The band gap and maximum lasting d-shell moment of crystals that contain oxygen from calculation

Below are the band gap and maximum lasting d-shell moment of 7 crystals that contain oxygen. They were calculated, not measured. The method was PBEsol+DMFT, and the program was w2dynamics 1.1.5 on the bands of Quantum ESPRESSO 7.5. Each crystal structure was first relaxed with r2SCAN. The present values were calculated afterwards. DMFT describes the paramagnet at 600 K.

| crystal | band gap (eV) | max. lasting moment of a d shell (μB) |
|---|---|---|
| MnO (wurtzite) | 2.27 | 4.830 |
| Ba2Fe2H2Se2O (I4/mmm) | 1.77 | 3.816 |
| CaCrO2 (P4/mmm) | 1.48 | 3.762 |
| FePbO2 (Cmcm) | 0.00 | 3.669 |
| IrRu3O8 (Immm) | 0.00 | 0.956 |
| Ca2Ti2O5 (P4/mmm) | 0.00 | 0.150 |
| SrNiSO2 (Cmcm) | 0.32 | 0.000 |

In most pairs of crystals, the one with the larger maximum lasting d-shell moment also has the larger band gap. FePbO2 and SrNiSO2 go against this tendency. FePbO2 has the larger maximum lasting d-shell moment, 3.669 μB against 0.000 μB. Yet its band gap is smaller, 0.00 eV against 0.32 eV.